Calculated formation energy, density and volume per atom for crystals of space group Pmm2

Here we compare 10 crystals of space group Pmm2. We calculate their formation energy, density and volume per atom with PBEsol, using SIESTA. Unlike the other columns, the mean atomic mass is not a calculated result but follows from the formula.

```
crystal,formation energy (eV/atom),density (g/cm³),mean atomic mass (u),volume per atom (Å³)
TaNb3Bi4,0.3850,11.8,161.9,22.761
CuAg2Pd3Sn2,-0.2456,10.7,104.5,16.277
HfTi3Si4,-0.5921,6.0,54.3,14.966
Al5NiAg2,-0.0990,5.6,51.2,15.309
Ni6Ag2BiSb,0.3576,9.9,89.9,15.067
ZnCdHg2Te4,-0.2051,6.7,136.2,33.589
Sc6AlInN8,-1.8966,4.9,32.7,11.076
GaCu6Si,-0.1238,8.4,59.9,11.807
Sr2Au2SiGe,-0.6986,7.7,111.6,24.219
HfTa3Si4,-0.3747,10.8,104.2,16.034
```

The mean atomic mass and the density mostly go up together in this table. Compare ZnCdHg2Te4 and Ni6Ag2BiSb. The mean atomic mass of ZnCdHg2Te4 is higher, 136.2 u against 89.9 u, but its density is lower: 6.7 g/cm³ against 9.9 g/cm³. Density divides the mean atomic mass by the volume per atom. For ZnCdHg2Te4 the volume is 33.589 Å³, for Ni6Ag2BiSb it is 15.067 Å³. This larger volume is why ZnCdHg2Te4 is the less dense of the two, even with its heavier atoms. Keep in mind that calculations like these do not reveal whether the crystals can all be made. Some of them exist only on paper.